**Minimum optical phonon frequency, maximum zone-centre phonon frequency without LO shift and volume per atom of crystals that contain oxygen**

The minimum optical phonon frequency, maximum zone-centre phonon frequency without LO shift and volume per atom given here for 15 crystals that contain oxygen came from rigid-ion Morse calculations run in LAMMPS. No calculation was needed for the mean atomic mass, which followed from the formula.

```
crystal     structure  min. optical phonon at Γ (cm⁻¹)  max. phonon at Γ, no LO shift (cm⁻¹)  volume per atom (Å³)  mean atomic mass (u)
Ba2MnO3          C2/c                               40                                629.02                18.287                 62.93
SiO2           C222_1                               33                               1115.49                15.180                 20.03
Sr2ZrSnO6        Amm2                               81                                917.68                13.954                 48.12
Cu2O            Pn-3m                              −32                                705.98                12.979                 47.70
MgZn2O3         I-4m2                              140                                657.13                11.806                 33.84
ZrZnO3            R3c                              120                                865.99                11.540                 40.92
BaZrAl2O6       I-42m                             −211                                827.78                10.827                 37.85
SrTiAl2O6        Imm2                              123                                881.51                10.448                 28.54
SiGeSn2O8        Immm                              −78                                939.55                10.361                 38.84
SiGeSn2O8        Cmm2                              181                                942.80                10.352                 38.84
Li4GeO4           P-1                               88                                886.05                10.266                 18.27
Mg2ScAl3O8       R-3m                              191                                902.61                10.096                 21.61
SiGe2SnO8        Cmmm                              120                                968.83                 9.743                 35.00
Mg5Zn2O7         R-3m                               83                                718.47                 9.389                 26.02
MgNiO2           R-3m                              210                                705.79                 9.357                 28.75
```

Knowing the mean atomic mass of a crystal here gave no clear indication of its maximum zone-centre phonon frequency without LO shift. The mean atomic mass was about the same for Sr2ZrSnO6 (48.12 u) and Cu2O (47.70 u), while the maximum zone-centre phonon frequency without LO shift was not: 917.68 cm⁻¹ for Sr2ZrSnO6, 705.98 cm⁻¹ for Cu2O.

SiO2 came out with the highest maximum zone-centre phonon frequency without LO shift (1115.49 cm⁻¹), while Ba2MnO3 had the lowest (629.02 cm⁻¹). The 4 crystals that contain silicon had a mean maximum zone-centre phonon frequency without LO shift of 991.67 cm⁻¹, the others one of 790.73 cm⁻¹. Where the phonon table showed a negative frequency, that frequency was in fact imaginary, and the structure was therefore not stable in this form. Whether every crystal in this data set can be made was not shown by these calculations. Some are known only on paper.